Calculated degree of spin polarisation near the Fermi level, Young's modulus and Debye temperature of crystals that contain cobalt

Below are degree of spin polarisation near the Fermi level, Young's modulus and Debye temperature of 10 crystals that contain cobalt, all computed with PBE using the unnamed code.

| crystal | degree of spin polarisation (%) | Young's modulus (GPa) | elastic Debye temperature (K) |
|---|---|---|---|
| CoSnPF (P4/mmm) | 75.25 | 74.50 | 296 |
| Mn2CoSi (F-43m) | 99.55 | 263.61 | 554 |
| ScTaCo2 (P4/mmm) | 32.34 | 168.06 | 351 |
| CoAu (P4/mmm) | 72.63 | 143.03 | 261 |
| YCoO3 (cubic perovskite) | 71.57 | 154.08 | 462 |
| TiCo2Mo (Heusler) | 43.08 | 185.82 | 412 |
| Al2CoPt (Heusler) | 11.50 | 202.09 | 399 |
| Fe3Co2Ni (P-3m1) | 75.83 | 107.44 | 321 |
| TiMnCo2 (Heusler) | 61.24 | 208.29 | 474 |
| CrCo2Si (Heusler) | 99.80 | 252.10 | 538 |

The Young's modulus spans from 74.50 GPa for CoSnPF to 263.61 GPa for Mn2CoSi. A higher Debye temperature mostly goes with a higher Young's modulus. Compared with Al2CoPt, YCoO3 has a higher Debye temperature (462 K, 399 K) and still a lower Young's modulus (154.08 GPa, 202.09 GPa).